Calculated values of the elastic constant C44, elastic constant C13, formation energy and elastic constant C12 are reported here for 13 crystals of space group P4/mmm. All calculations used PET-OMat-S as implemented in UPET 0.3.1. These results do not indicate whether each crystal can actually be prepared. Some of the crystals exist only in calculations.

| crystal | C44 (GPa) | C13 (GPa) | formation energy (eV/atom) | C12 (GPa) |
|---|---|---|---|---|
| HfRuN2 | 86.90 | 117.65 | −0.67 | 243.47 |
| TiVN2 | 129.51 | 143.72 | −1.39 | 223.93 |
| TiVC2 | 177.62 | 130.93 | −0.68 | 175.70 |
| Ti4CoNiRh2 | 54.22 | 147.27 | −0.54 | 175.18 |
| Ni9PdPt2 | 114.97 | 162.71 | −0.04 | 162.30 |
| HfTiRu4Si4 | 42.15 | 144.87 | −0.61 | 140.07 |
| FeNi2Pd | 118.13 | 133.84 | −0.06 | 132.22 |
| HgRu2Si | 65.01 | 123.02 | −0.07 | 124.37 |
| ZrCrN2 | 101.24 | 101.46 | −1.06 | 124.12 |
| InNi2Sb | 11.80 | 95.76 | 0.04 | 100.86 |
| Zn3PtTeSe3 | 24.61 | 40.58 | −0.28 | 47.40 |
| Sr6SbPN2 | 34.05 | 16.96 | −0.87 | 18.63 |
| Mn3Fe3Ni4 | 128.06 | 89.96 | −0.02 | −28.99 |

The table shows a tendency for elastic constant C12 and elastic constant C13 to increase together: where the elastic constant C12 is higher, the elastic constant C13 is mostly higher. The tendency does not hold for HfRuN2 compared with HfTiRu4Si4. Although the elastic constant C12 of HfRuN2 is higher, 243.47 GPa as opposed to 140.07 GPa, its elastic constant C13 of 117.65 GPa is lower than the 144.87 GPa of HfTiRu4Si4. The 4 crystals that contain titanium have a mean elastic constant C13 of 141.70 GPa, compared with 97.99 GPa for the rest. The elastic constant C13 ranges from 16.96 GPa for Sr6SbPN2 to 162.71 GPa for Ni9PdPt2.